Point defects in crystals that contain oxygen, with gap between filled and empty levels and change in volume per atom

Calculated gap between filled and empty levels and change in volume per atom are tabulated for 17 point defects in crystals that contain oxygen. Calculations were done with SOGGA in VASP.

```
crystal    crystal structure                      defect  gap between filled and empty levels (eV)  change in volume (%)
HfSiO4              I4_1/amd                       25% V                                      0.44                 -2.43
ZrO2                  P2_1/c  Ni-doped, cell of 24 atoms                                      0.95                 -2.04
Ba2SnO4               I4/mmm   V-doped, cell of 35 atoms                                      0.35                 -1.86
HfO2                P4_2/nmc                     12.5% W                                      0.86                 -1.39
TiO2                P4_2/mnm  Cr-doped, cell of 24 atoms                                      0.00                 -1.24
Cu2GeO4             I4_1/amd  Si-doped, cell of 28 atoms                                      0.00                 -0.97
SrTiO3                I4/mcm  As-doped, cell of 40 atoms                                      0.00                 -0.68
Zn4GeSnO8              F-43m  Al-doped, cell of 28 atoms                                      0.00                 -0.26
HfNb3O6                  R-3  Zr-doped, cell of 40 atoms                                      0.96                  0.21
CuScO2              P6_3/mmc  Hf-doped, cell of 32 atoms                                      0.00                  0.45
MgMoO4                  P2/c  Ta-doped, cell of 24 atoms                                      0.00                  1.36
GeO2                P4_2/mnm  Pt-doped, cell of 24 atoms                                      1.32                  2.01
Bi2SeO2               I4/mmm  Ta-doped, cell of 25 atoms                                      0.76                  2.94
CaV2O6                  C2/m  Se-doped, cell of 54 atoms                                      1.69                  3.23
MgO2                    Pa-3  Se-doped, cell of 48 atoms                                      2.93                  3.72
NiO                     R-3m  Pb-doped, cell of 28 atoms                                      0.07                  5.88
AlCuO2              P6_3/mmc                    12.5% Pb                                      0.00                  7.83
```

The 3 crystals that contain copper have a mean gap between filled and empty levels of 0.00 eV, the others a mean of 0.74 eV. The change in volume per atom and the gap between filled and empty levels vary independently of each other in this set, as far as can be seen.